# A comparison of maximum atomic spin moment and defect formation energy across point defects in crystals that contain manganese

This table summarises the maximum atomic spin moment and defect formation energy of 8 point defects in crystals that contain manganese. The values are not measured but were calculated with PBE in SIESTA 5.4.2.

```
crystal    crystal structure                                      defect  max. spin moment of an atom (μB)  defect formation energy (eV)
MnAl4Cu                 I422         Al-on-Cu antisite, cell of 24 atoms                               1.6                           0.7
VMnO4                 Pmn2_1                Mn vacancy, cell of 23 atoms                               2.7                           3.9
MnNi6O8                Fm-3m   O vacancy (6-fold site), cell of 29 atoms                               2.7                           2.1
MnIn2FeO6              P-6m2            O interstitial, cell of 31 atoms                               3.6                          -0.2
MnAuSn          half-Heusler         Sn-on-Mn antisite, cell of 24 atoms                               4.3                           0.3
MnCr2S4               spinel                Mn vacancy, cell of 27 atoms                               4.3                           1.7
K3Mn2Cl7              I4/mmm  K vacancy (12-fold site), cell of 23 atoms                               4.4                           4.0
MnGa2Se4               I-42m            H interstitial, cell of 29 atoms                               4.5                           0.6
```

Of the crystals listed, the H interstitial in MnGa2Se4 has the largest maximum atomic spin moment, at 4.5 μB, and the Al-on-Cu antisite in MnAl4Cu the smallest maximum atomic spin moment, at 1.6 μB. No clear relation between the defect formation energy and the maximum atomic spin moment is evident in this table. The energies quoted refer to neutral defects and to exchange of atoms with the pure elements.